The elastic constant C13, mean nearest-neighbour distance and minimum direct gap shown for these 16 crystals of three elements come from PBEsol calculations run in the unnamed code.

```
crystal	structure	C13 (GPa)	mean nearest-neighbour distance (Å)	minimum direct gap (eV)
Sr3V2O8	R-3m	69.3	1.8784	3.82
MgZn5O6	P3m1	104.7	1.9696	0.95
AlInO3	R32	121.0	1.9726	2.80
AlIn5N6	P31m	92.5	2.0425	0.26
MgZrN2	P3m1	76.5	2.0813	2.93
La4Y2O9	R3	87.2	2.3256	4.02
Zn2CdSe3	P6_3mc	38.4	2.4704	0.77
MgHgS2	P3m1	42.4	2.4784	0.74
Al5Sb3P2	R3m	34.3	2.4865	0.31
Mg5ZnS6	P4/mmm	44.9	2.5527	1.78
MgTiSe3	R-3	45.9	2.5573	0.57
In3AsP2	I-4m2	49.9	2.5654	0.22
Cd6Se5S	P3m1	38.6	2.6033	0.56
MgHfSe3	R-3	43.6	2.6385	1.69
Al4GaSb5	R3m	28.4	2.6599	0.63
Mg3Te2Se	I-4m2	34.6	2.6896	2.09
```

A larger mean nearest-neighbour distance mostly goes with a lower elastic constant C13. One exception is In3AsP2. It has a larger mean nearest-neighbour distance than Zn2CdSe3, 2.5654 Å against 2.4704 Å, but a higher elastic constant C13, 49.9 GPa against 38.4 GPa. For the 4 crystals that contain oxygen, the mean elastic constant C13 comes to 95.5 GPa. For the others it comes to 47.5 GPa. AlInO3 has the highest elastic constant C13 in the table (121.0 GPa). The lowest belongs to Al4GaSb5 (28.4 GPa).